Calculated Debye temperature, Poisson's ratio and maximum zone-centre phonon frequency without LO shift for crystals that contain copper

Below you will find 8 crystals that contain copper. Their Debye temperature, Poisson's ratio and maximum zone-centre phonon frequency without LO shift were calculated with EAM, and LAMMPS was the program used.

| crystal | structure | elastic Debye temperature (K) | Poisson's ratio | max. phonon at Γ, no LO shift (cm⁻¹) |
|---|---|---|---|---|
| CuAg | P2_1/m | 257.13 | 0.38 | 229.7 |
| Cu2AgPt | C2/m | 249.71 | 0.35 | 239.5 |
| TiCuAg2 | P3m1 | 264.81 | 0.36 | 249.3 |
| CoCu2Ag | P3m1 | 270.96 | 0.38 | 260.4 |
| Co2Cu4PdPt | P4mm | 295.52 | 0.34 | 270.5 |
| Al3Cu3Ag | R3m | 304.81 | 0.36 | 289.4 |
| Al5Cu | Pmmm | 413.90 | 0.33 | 290.8 |
| CoNiCu2 | I-4m2 | 407.99 | 0.30 | 301.2 |

Looking down the column, Al5Cu has the highest Debye temperature in the table (413.90 K), while Cu2AgPt has the lowest (249.71 K). As a general pattern, the maximum zone-centre phonon frequency without LO shift tends to be higher where the Debye temperature is higher. Some crystals may not follow it. Looking closely, CuAg and Cu2AgPt do not fit the pattern. The Debye temperature is 257.13 K for CuAg and 249.71 K for Cu2AgPt, while the maximum zone-centre phonon frequency without LO shift is 229.7 cm⁻¹ for CuAg and 239.5 cm⁻¹ for Cu2AgPt, so the maximum zone-centre phonon frequency without LO shift of CuAg is lower. Of the crystals listed, 5 contain silver. Their mean Debye temperature is 269.48 K, while the others have a mean of 372.47 K.